We calculated the minimum direct gaps of 12 crystals of space group P2_1/c. The method was PW91. The calculations ran in GPAW. Structure relaxation was done separately, with PBEsol. Unlike the other values, the mean atomic mass is fixed by the formula.

| crystal | mean atomic mass (u) | minimum direct gap (eV) |
|---|---|---|
| SiTe2O6 | 42 | 3.6 |
| OsAsS | 99 | 1.5 |
| SnTe2O6 | 52 | 3.8 |
| TiTe2O6 | 44 | 2.9 |
| FeAsS | 54 | 0.9 |
| ZrO2 | 41 | 3.7 |
| RuAsS | 69 | 1.3 |
| ZrSe2 | 83 | 0.6 |
| GeTe2O6 | 47 | 3.9 |
| ZrS2 | 52 | 0.9 |
| CuTe2I | 111 | 0.8 |
| PbTe2O6 | 62 | 1.9 |

Compare the mean atomic mass with the minimum direct gap. Where the mean atomic mass is higher, the minimum direct gap tends to be smaller. Compare OsAsS with FeAsS. OsAsS has a mean atomic mass of 99 u, FeAsS one of 54 u. Still, OsAsS has a larger minimum direct gap, with 1.5 eV against 0.9 eV. Compare SnTe2O6 with TiTe2O6. The mean atomic mass is 52 u for SnTe2O6 and 44 u for TiTe2O6. SnTe2O6 thus has the higher mean atomic mass. Its minimum direct gap is nevertheless larger, with 3.8 eV versus 2.9 eV. This is another exception. The minimum direct gap ranges from 0.6 eV for ZrSe2 to 3.9 eV for GeTe2O6.